This table holds calculated values of the Debye temperature and elastic constant C13 for 6 crystals of two elements. The calculations were done in the unnamed plane-wave code at the PBE level.

| crystal | structure | elastic Debye temperature (K) | C13 (GPa) |
|---|---|---|---|
| NbPb2 | P6_222 | 222.7 | 51 |
| CdO | P6_3mc | 225.2 | 73 |
| Lu2O3 | R-3 | 377.2 | 60 |
| TaN | I4_1md | 611.6 | 148 |
| Al2O3 | R-3 | 915.0 | 67 |
| NaBi | P4/mmm | 162.0 | 13 |

Among these crystals, TaN has the highest elastic constant C13, at 148 GPa, and NaBi the lowest elastic constant C13, at 13 GPa. Crystals with a higher elastic constant C13 mostly have a higher Debye temperature as well, although this is a tendency rather than a strict rule. Not every pair follows this. Although CdO has a higher elastic constant C13 than Lu2O3 (73 GPa against 60 GPa), its Debye temperature is lower (225.2 K against 377.2 K).